**Change in volume per atom, distance to the site's neighbours and density of states near the Fermi level for a set of point defects in crystals that contain hafnium**

This table lists the change in volume per atom, distance to the site's neighbours and density of states near the Fermi level of 11 point defects in crystals that contain hafnium, which I calculated with PBEsol in Quantum ESPRESSO.

<table>
<tr><th>crystal</th><th>crystal structure</th><th>defect</th><th>change in volume (%)</th><th>mean distance to neighbours (Å)</th><th>DOS within 0.4 eV of the Fermi level (states/eV per atom)</th></tr>
<tr><td>Zr2HfN3</td><td>P-3m1</td><td>F-doped, cell of 24 atoms</td><td>1.29</td><td>2.42</td><td>0.337</td></tr>
<tr><td>HfNb2CN2</td><td>P-3m1</td><td>12.5% Zr</td><td>1.10</td><td>2.26</td><td>0.335</td></tr>
<tr><td>HfTiNO</td><td>R3m</td><td>14.3% F</td><td>1.06</td><td>2.39</td><td>0.438</td></tr>
<tr><td>Hf3Ni2Si3</td><td>Cmcm</td><td>16.7% Ge</td><td>0.66</td><td>2.45</td><td>0.472</td></tr>
<tr><td>HfSi2</td><td>Cmcm</td><td>10% Zr</td><td>0.26</td><td>2.77</td><td>0.247</td></tr>
<tr><td>HfFe2</td><td>cubic Laves</td><td>12.5% Zr</td><td>0.25</td><td>2.90</td><td>0.832</td></tr>
<tr><td>HfTaC2</td><td>P4/mmm</td><td>O-doped, cell of 32 atoms</td><td>0.24</td><td>2.37</td><td>0.257</td></tr>
<tr><td>Zr3HfCN3</td><td>P3m1</td><td>16.7% O</td><td>0.16</td><td>2.44</td><td>0.259</td></tr>
<tr><td>HfC</td><td>I4/mmm</td><td>25% N, +1% biaxial strain in the (001) plane</td><td>−0.69</td><td>2.31</td><td>0.176</td></tr>
<tr><td>ZrHfC2</td><td>P4/mmm</td><td>Ti-doped, cell of 32 atoms</td><td>−1.30</td><td>2.26</td><td>0.150</td></tr>
<tr><td>HfZn2</td><td>cubic Laves</td><td>25% Cu</td><td>−2.31</td><td>2.52</td><td>0.975</td></tr>
</table>

The change in volume per atom is largest for F-doped Zr2HfN3, at 1.29 %, and smallest for HfZn2 with 25% Cu, at −2.31 %. In this table I see no clear relation between the change in volume per atom and the density of states near the Fermi level.